# Table of mean nearest-neighbour distance, density and band gap for crystals that contain phosphorus

For 10 crystals that contain phosphorus, mean nearest-neighbour distance, density and band gap were computed at the PBE level with VASP 6.6.1, as listed below. Mean atomic mass needs no calculation. The formula fixes it.

```
crystal      structure  mean atomic mass (u)  mean nearest-neighbour distance (Å)  density (g/cm³)  band gap (eV)
Nb4Pt3P8         P-4m2                    80                               2.5277            8.550           0.00
Li2Zn2AsP        P-4m2                    42                               2.5216            4.135           0.96
AlIn4AsP4           Cm                    69                               2.5111            4.415           0.57
Nb2BiPS4         P-3m1                    69                               2.5089            5.645           0.00
Al12SbAs9P2         Pm                    49                               2.4537            3.471           1.28
Al5InAs3P3          Cm                    47                               2.4260            3.410           1.19
Ga3AsP2         C222_1                    58                               2.4021            4.403           1.09
RuAsP           Pmn2_1                    69                               2.3610            7.199           0.48
La2Be3As2P2       Amm2                    57                               2.3506            4.098           0.00
Sn3PO4F3            R3                    46                               1.8649            4.074           3.84
```

Similar density does not mean similar band gap: La2Be3As2P2 and Sn3PO4F3 have 4.098 g/cm³ and 4.074 g/cm³, yet 0.00 eV and 3.84 eV. A higher density tends to go with a smaller band gap in this set. Compare AlIn4AsP4 with La2Be3As2P2: density 4.415 g/cm³ and 4.098 g/cm³, band gap 0.57 eV and 0.00 eV. Here the higher density comes with the larger band gap.

The band gaps here come from PBE, which usually gives values smaller than those measured.